**Calculated Debye temperature, elastic constant C12 and volume per atom of crystals of space group I4_1/a**

Below are 8 crystals of space group I4_1/a with their Debye temperature, elastic constant C12 and volume per atom. The values come from calculations with PET-MAD-S 1.6, run in UPET 0.3.1.

| crystal | elastic Debye temperature (K) | C12 (GPa) | volume per atom (Å³) |
|---|---|---|---|
| Cu2PtO4 | 353.05 | 99.9 | 10.72 |
| Cu2PdO4 | 425.28 | 102.9 | 10.30 |
| TiV2H4 | 533.67 | 111.0 | 7.38 |
| CaWS4 | 236.29 | 32.7 | 24.07 |
| Li4AsH | 377.24 | 21.0 | 15.25 |
| BaWS4 | 164.61 | 26.5 | 28.64 |
| CaWSe4 | 177.60 | 28.9 | 27.47 |
| Li4PH | 596.42 | 18.5 | 14.61 |

The volume per atom and the Debye temperature tend to run opposite. A larger volume per atom usually comes with a lower Debye temperature. An exception is Li4PH. It has a larger volume per atom than Cu2PdO4 (14.61 Å³ and 10.30 Å³), yet a higher Debye temperature (596.42 K and 425.28 K). Of these crystals, BaWS4 has the largest volume per atom, at 28.64 Å³. TiV2H4 has the smallest volume per atom, at 7.38 Å³. Crystals that contain tungsten, 3 of them, have a mean volume per atom of 26.73 Å³. The remaining ones have a mean of 11.65 Å³.